Band gap and effective hole mass of crystals of three elements

We ran PBEsol calculations in CP2K 2026.2 for 12 crystals of three elements. The table shows the resulting band gap and effective hole mass. The structures were relaxed beforehand with r2SCAN.

\begin{tabular}{lrrr}
\hline
crystal & structure & band gap (eV) & hole mass (mₑ) \\
\hline
SnCO4 & P321 & 1.0 & 0.58 \\
HfTiO4 & R-3m & 1.5 & 0.64 \\
MgSc2O4 & I4/mmm & 2.4 & 1.05 \\
GeSnO4 & P2\_1/c & 0.9 & 1.50 \\
Zr3HfO8 & P1 & 3.8 & 1.80 \\
Y3NbO7 & Cmcm & 2.9 & 1.96 \\
TaVO5 & P2\_1/m & 1.5 & 2.32 \\
NiWO4 & P2/c & 0.5 & 2.38 \\
TaAlO4 & C2/m & 4.1 & 2.56 \\
InPO4 & I4\_1/amd & 3.0 & 3.00 \\
WSnO5 & C2 & 2.2 & 3.14 \\
Na2NiO2 & Immm & 0.5 & 3.59 \\
\hline
\end{tabular}

There is no clear trend between band gap and effective hole mass among these crystals. The largest effective hole mass is found for Na2NiO2 (3.59 mₑ), the smallest effective hole mass for SnCO4 (0.58 mₑ).